The table contains 9 indium-doped crystals together with their maximum gap near the Fermi level and change in volume per atom, which were calculated with r2SCAN+rVV10 in the unnamed code.

| crystal | crystal structure | defect | max. gap near the Fermi level (eV) | change in volume (%) |
|---|---|---|---|---|
| BP | zinc blende | In-doped, cell of 54 atoms | 1.1 | 3.732 |
| Mg3BN3 | P6_3/mmc | In-doped, cell of 56 atoms | 1.6 | 2.384 |
| Zn3CdO4 | Cm | In-doped, cell of 32 atoms | 0.6 | 2.200 |
| AgGaS2 | I-42d | In-doped, cell of 32 atoms | 1.5 | 1.679 |
| LiTaO3 | R3c | In-doped, cell of 40 atoms | 3.5 | 1.597 |
| Sc4C3 | I-43d | In-doped, cell of 28 atoms | 0.6 | 0.555 |
| PtS2 | CdI2 type | In-doped, cell of 27 atoms | 0.7 | −0.070 |
| Ga2SnI6 | R3 | In-doped, cell of 36 atoms | 1.4 | −0.482 |
| Sn3F8 | P2_1/c | In-doped, cell of 44 atoms | 3.6 | −1.433 |

Across the table, the change in volume per atom did not follow the maximum gap near the Fermi level in any clear way. The change in volume per atom ranged from −1.433 % for In-doped Sn3F8 to 3.732 % for In-doped BP.